Calculated maximum shift of a host atom and outward shift of the neighbours of point defects in crystals that contain titanium

This table gathers calculated values of the maximum shift of a host atom and outward shift of the neighbours for 19 point defects in crystals that contain titanium. All of them come from PBE calculations run in VASP.

| crystal | crystal structure | defect | max. shift of a host atom (Å) | mean outward shift of neighbours (Å) |
|---|---|---|---|---|
| SrTi2PbO6 | Pmm2 | Ti vacancy, cell of 29 atoms | 1.01 | 0.275 |
| ZrTiPb2O6 | P4mm | Pb vacancy (site 2 of 2), cell of 29 atoms | 0.64 | 0.064 |
| Cs2TiGe3O9 | P6_3/m | O vacancy (next to 2 Ge), cell of 29 atoms | 0.28 | -0.222 |
| TiIr3O8 | P2/m | Ir vacancy (site 1 of 2), cell of 23 atoms | 0.24 | 0.160 |
| Hf2TiVO8 | P2/m | Hf vacancy, cell of 23 atoms | 0.23 | 0.152 |
| TiNiSi2 | P4/mmm | Si vacancy, cell of 31 atoms | 0.21 | -0.029 |
| TiSi | Cmmm | Si-on-Ti antisite, cell of 32 atoms | 0.21 | -0.012 |
| TiZn | CsCl type | Ti vacancy, cell of 31 atoms | 0.17 | -0.175 |
| Ti3IrSi4 | Pm | Si vacancy (site 2 of 4), cell of 31 atoms | 0.16 | -0.011 |
| HfTiSi4 | Amm2 | Si-on-Hf antisite, cell of 30 atoms | 0.16 | -0.036 |
| Ti3TaSi4 | Pmmm | Si vacancy (site 1 of 2), cell of 31 atoms | 0.14 | -0.035 |
| Sr3Ti2NbO9 | P4/mmm | O vacancy (site 3 of 4), cell of 29 atoms | 0.11 | -0.033 |
| HfTiS4 | Pc | Hf-on-Ti antisite, cell of 24 atoms | 0.09 | 0.060 |
| TiSe2 | – | Ti vacancy, sheet, cell of 35 atoms | 0.08 | 0.061 |
| ZrTi3Si8 | Amm2 | Zr-on-Ti antisite (site 1 of 2), cell of 36 atoms | 0.07 | 0.049 |
| TiFe | CsCl type | Fe vacancy, cell of 31 atoms | 0.06 | -0.058 |
| ZrTiC2 | P4/mmm | Zr-on-Ti antisite, cell of 32 atoms | 0.06 | 0.056 |
| Ti | hcp | Ti vacancy, +2.4% biaxial strain in the (0001) plane, cell of 35 atoms | 0.05 | -0.022 |
| TiTa2NbAl12 | Pmmm | Ta-on-Al antisite (site 6 of 6), cell of 32 atoms | 0.05 | 0.004 |

In this table, maximum shift of a host atom and outward shift of the neighbours show no clear relation to each other. Of the crystals in the table, the Ti vacancy in SrTi2PbO6 has the largest outward shift of the neighbours, at 0.275 Å, and the O vacancy in Cs2TiGe3O9 the smallest outward shift of the neighbours, at -0.222 Å.